### Calculated Poisson's ratio, mean nearest-neighbour distance and transverse speed of sound of crystals that contain tin

Calculated Poisson's ratio, mean nearest-neighbour distance and transverse speed of sound for 16 crystals that contain tin. Method: PET-OMAD-S+D3(BJ). Code: UPET 0.3.1.

```
crystal,Poisson's ratio,mean nearest-neighbour distance (Å),transverse speed of sound (km/s)
Si7SnC8 (Pm),0.204,1.885,6.23
SnC7 (P-43m),0.217,1.697,6.09
Ge5SnC6 (P31m),0.199,1.978,4.59
Ba2TiSnO6 (Fm-3m),0.240,2.146,3.91
GeSn3O8 (R-3),0.281,1.966,3.89
SrSnO3 (cubic perovskite),0.249,2.184,3.86
Si2Ge3SnN8 (Pm),0.304,1.786,3.76
Zn2SiSnN4 (Pc),0.296,1.849,3.72
BaSnO3 (cubic perovskite),0.237,2.219,3.71
Zn4SiGeSn2N8 (P1),0.297,1.884,3.57
Zn2GeSnN4 (Pc),0.297,1.919,3.44
MgSnN2 (I-42d),0.307,2.067,3.36
Ge5SnN8 (Pm),0.298,1.844,3.35
MgSnN2 (R3m),0.307,2.035,3.30
ZnCu2SnSe2S2 (P1),0.352,2.299,2.14
Cs2SnPbI6 (Pmc2_1),0.305,3.219,1.17
```

Si7SnC8 has the highest transverse speed of sound in the table, 6.23 km/s. Cs2SnPbI6 has the lowest, 1.17 km/s. Trend: higher Poisson's ratio, lower transverse speed of sound. It holds for most rows, not all. Compare GeSn3O8 and BaSnO3. GeSn3O8 has the higher Poisson's ratio, 0.281 against 0.237. But its transverse speed of sound is higher, 3.89 km/s against 3.71 km/s. The 3 crystals that contain carbon average 5.64 km/s in transverse speed of sound. The others average 3.32 km/s. MgSnN2 (I-42d) and Cs2SnPbI6 have nearly the same Poisson's ratio (0.307 and 0.305). Their transverse speeds of sound differ clearly: 3.36 km/s and 1.17 km/s.